## Band gap, electron affinity and surface energy for a set of films with (100) faces that contain oxygen

The table lists the band gap, electron affinity and surface energy of 13 films with (100) faces that contain oxygen, calculated with PBEsol in the unnamed plane-wave code.

```
crystal,crystal structure,film,band gap (eV),electron affinity (eV),surface energy (J/m²)
Li2MgZrO4(100),I-4m2,4.2 Å,3.892,1.5,0.9
Sr2ZrHfO6(100),I4/m,5.7 Å,3.685,1.6,1.1
Sr2ZrTiO6(100),I4/m,5.6 Å,3.634,1.8,1.0
Sr2TiO4(100),I4/mmm,5.8 Å,1.987,1.9,1.1
Sr2Ca2Bi2O(100),Imm2,9.6 Å,0.269,2.7,0.7
TeO2(100),P4_12_12,12.1 Å,2.836,2.9,0.5
Sr2GaSbO6(100),I4/m,5.5 Å,1.981,3.4,1.0
Li3SbO4(100),I4/mmm,8.3 Å,2.081,3.9,0.6
Ba2SnPbO6(100),I4/m,5.9 Å,1.119,4.2,0.8
VSbO4(100),I-4m2,3.9 Å,2.467,4.3,-0.2
ZrSO(100),P4/nmm,10.7 Å,1.424,4.4,1.0
GaInO3(100),C2/m,12.7 Å,1.807,4.9,0.5
V2CuO6(100),P-1,13.8 Å,0.460,6.3,0.5
```

A larger band gap tends to go with a smaller electron affinity. One exception is VSbO4(100). Its band gap is larger than that of Sr2Ca2Bi2O(100), 2.467 eV against 0.269 eV, but its electron affinity is larger, 4.3 eV against 2.7 eV. The band gap ranges from 0.269 eV for Sr2Ca2Bi2O(100) to 3.892 eV for Li2MgZrO4(100). Averaged over the 4 crystals that contain zirconium, the band gap is 3.159 eV, against 1.667 eV for the others.